## Crystals that contain sulfur: formation energy and mean nearest-neighbour distance

The table covers 11 crystals that contain sulfur. Its columns give the formation energy and mean nearest-neighbour distance, computed with MACE-MPA-0 in MACE 0.3.16. One column is different: the mean atomic mass is taken from the formula, not from the calculations.

| crystal | structure | formation energy (eV/atom) | mean nearest-neighbour distance (Å) | mean atomic mass (u) |
|---|---|---|---|---|
| MgCuS2 | C2/m | -0.686 | 2.40 | 37.99 |
| NdAuSO | P4/nmm | -1.878 | 2.53 | 97.32 |
| NaCu4SO3 | P3m1 | -0.530 | 2.03 | 39.69 |
| Ga2HgS4 | I-4 | -0.553 | 2.35 | 66.90 |
| MgBeHgS3 | P3m1 | -0.749 | 2.30 | 55.01 |
| SrScCuS3 | Cmcm | -1.622 | 2.47 | 48.72 |
| LiAgS2 | Pnnm | -0.344 | 2.46 | 44.73 |
| Zr2SiGeS8 | Pmmm | -0.716 | 2.41 | 44.97 |
| Li2SO4 | Cmcm | -2.013 | 1.65 | 15.71 |
| ZnCdSeS | Pmm2 | -0.686 | 2.47 | 72.21 |
| Ba2GeTeSe2S | Pm | -1.311 | 2.63 | 94.98 |

The largest mean nearest-neighbour distance belongs to Ba2GeTeSe2S, with 2.63 Å. The smallest mean nearest-neighbour distance belongs to Li2SO4, with 1.65 Å. Crystals with a higher mean atomic mass tend to have a larger mean nearest-neighbour distance as well. The rule is not strict. Compare Ga2HgS4 and LiAgS2. Ga2HgS4 has the higher mean atomic mass, 66.90 u against 44.73 u. But its mean nearest-neighbour distance, 2.35 Å, is smaller than the 2.46 Å of LiAgS2. Not all of these crystals are known to be makeable. Some exist only on paper, and these calculations do not settle the matter.